Point defects in crystals that contain lithium and their calculated change in volume per atom and distance to the site's neighbours

Listed below are change in volume per atom and distance to the site's neighbours for 13 point defects in crystals that contain lithium. None of the values is measured, since all come from PET-OMat-S calculations in UPET.

```
crystal     crystal structure                      defect  change in volume (%)  mean distance to neighbours (Å)
LiInTe2                 I-42d  Ni-doped, cell of 32 atoms                 -1.77                            2.562
Ba2LiInO4              P4/mmm                      25% La                 -0.55                            2.758
LiNb3O8                  Cmcm  Pt-doped, cell of 48 atoms                 -0.50                            1.996
Li6ZnO4              P4_2/nmc  Cu-doped, cell of 44 atoms                 -0.24                            2.019
LiZrAlPd                F-43m  Hf-doped, cell of 32 atoms                 -0.24                            2.741
Li4RhH4                  I4/m  Ir-doped, cell of 36 atoms                  0.41                            1.706
LiC                      Immm   N-doped, cell of 32 atoms                  0.70                            1.190
Li6MoGeO8                  P2                     6.25% F                  0.77                            2.154
Li3NbS4                 P-43m  Se-doped, cell of 32 atoms                  0.79                            2.613
Cs2LiLuCl6              Fm-3m  Ce-doped, cell of 40 atoms                  1.99                            2.740
Li3Al2                   R-3m  Pb-doped, cell of 35 atoms                  2.12                            3.026
LiZnP            half-Heusler  Pb-doped, cell of 48 atoms                  4.20                            2.738
LiCoO2                   R-3m  Cd-doped, cell of 28 atoms                  6.62                            2.220
```

Pb-doped Li3Al2 shows the largest distance to the site's neighbours in the table, with 3.026 Å. N-doped LiC lies at the other end, with 1.190 Å. No systematic trend links the distance to the site's neighbours to the change in volume per atom in this set. Ba2LiInO4 with 25% La and Pb-doped LiZnP have nearly the same distance to the site's neighbours, 2.758 Å and 2.738 Å. Their changes in volume per atom differ clearly, at -0.55 % and 4.20 %.